Table of outward shift of the neighbours and maximum shift of a host atom for point defects in crystals that contain platinum

The outward shift of the neighbours and maximum shift of a host atom shown here for 12 point defects in crystals that contain platinum are calculated values. LAMMPS was used, with EAM as the method.

```
crystal    crystal structure                                                                        defect  mean outward shift of neighbours (Å)  max. shift of a host atom (Å)
Al10CuPt4             I4/mmm                                    Pt vacancy (site 1 of 2), cell of 29 atoms                                 −0.23                          0.304
FeNi2Pt                 Cmmm                                                  Fe vacancy, cell of 31 atoms                                 −0.04                          0.179
Fe6CoPt                 R-3m                   Fe vacancy (next to 3 Co, 10 Fe and 1 Pt), cell of 31 atoms                                 −0.02                          0.095
Pd2Pt                  P-3m1                          Pd vacancy (next to 6 Pd and 6 Pt), cell of 23 atoms                                 −0.04                          0.077
FeCo6Pt               P4/mmm                                                  Pt vacancy, cell of 31 atoms                                 −0.06                          0.057
CoPt                  P4/mmm                                           Pt-on-Co antisite, cell of 32 atoms                                  0.03                          0.041
AuPt3                   C2/c                                           Pt-on-Au antisite, cell of 32 atoms                                 −0.03                          0.033
Al6CuPt               P4/mmm                             Cu-on-Al antisite (site 1 of 3), cell of 32 atoms                                 −0.03                          0.032
FeNi6Pt                Fm-3m                                           Ni-on-Pt antisite, cell of 32 atoms                                 −0.02                          0.021
Co2PdPt                 Cmmm                                           Pd-on-Pt antisite, cell of 32 atoms                                  0.01                          0.020
PdPt                  P4/mmm  Pd-on-Pt antisite, −0.5% biaxial strain in the (001) plane, cell of 32 atoms                                  0.00                          0.015
Pd3Pt             Cu3Au type                                           Pd-on-Pt antisite, cell of 32 atoms                                  0.01                          0.005
```

Crystals with a larger maximum shift of a host atom tend to have a smaller outward shift of the neighbours. This does not hold for every pair. The Pt-on-Co antisite in CoPt has a larger maximum shift of a host atom than the Ni-on-Pt antisite in FeNi6Pt (0.041 Å against 0.021 Å), but a larger outward shift of the neighbours (0.03 Å against −0.02 Å).